For 14 crystals of three elements, the minimum direct gaps given here were calculated with LAK, using VASP. Structural relaxation had been done earlier, with r2SCAN. The mean atomic mass is taken from the formula of each crystal, not from the calculations.

```
crystal     structure  mean atomic mass (u)  minimum direct gap (eV)
MgCd2O3          P3m1                    50                    0.366
ZrHfSe4          Cmmm                    98                    0.392
V3B3N8            P-6                    21                    0.689
GaInAs2        Pmn2_1                    84                    0.796
Y3Sc4N7            Cm                    39                    1.280
ScNiSb   half-Heusler                    75                    1.372
Al2SbAs          Pmm2                    63                    1.556
B5As2P3          Imm2                    30                    1.774
RbBiO2           R-3m                    82                    2.193
SrCaTe2        P4/mmm                    96                    2.195
ZnMoO4         I4_1/a                    38                    2.395
MgCdO2           R-3m                    42                    2.694
HfSnO4           Cmmm                    60                    3.321
NaNbO3            R3c                    33                    3.475
```

For the crystals listed, the minimum direct gap and the mean atomic mass appear to be unrelated in any clear way.